# Point defects in crystals that contain oxygen: outward shift of the neighbours and maximum shift of a host atom

Here we list outward shift of the neighbours and maximum shift of a host atom for 6 point defects in crystals that contain oxygen. The calculations used SevenNet-0+D3(BJ) and were run in SevenNet.

| crystal | crystal structure | defect | mean outward shift of neighbours (Å) | max. shift of a host atom (Å) |
|---|---|---|---|---|
| Lu2Si2O7 | P4_12_12 | O vacancy (site 2 of 4), cell of 43 atoms | -0.33 | 0.36 |
| Si2N2O | Cmc2_1 | N vacancy, cell of 29 atoms | -0.18 | 0.20 |
| KClO3 | R3m | O vacancy, cell of 44 atoms | -0.11 | 0.27 |
| ZrHf3O8 | P-42m | O vacancy (10-fold site), cell of 23 atoms | -0.05 | 0.22 |
| Rb2Hf2O5 | P4/mmm | O vacancy (4-fold site), cell of 35 atoms | 0.11 | 0.15 |
| AlGaCu2O4 | C2/m | Al vacancy, +2.4% biaxial strain in the (10-10) plane, cell of 31 atoms | 0.16 | 0.17 |

In most cases, the maximum shift of a host atom is smaller where the outward shift of the neighbours is larger. This is a tendency, not a rule. The trend does not hold for the O vacancy in KClO3 and the N vacancy in Si2N2O. Outward shift of the neighbours: -0.11 Å for the O vacancy in KClO3, -0.18 Å for the N vacancy in Si2N2O. Maximum shift of a host atom: 0.27 Å for the O vacancy in KClO3, 0.20 Å for the N vacancy in Si2N2O. So the O vacancy in KClO3 has the larger outward shift of the neighbours, but its maximum shift of a host atom is larger.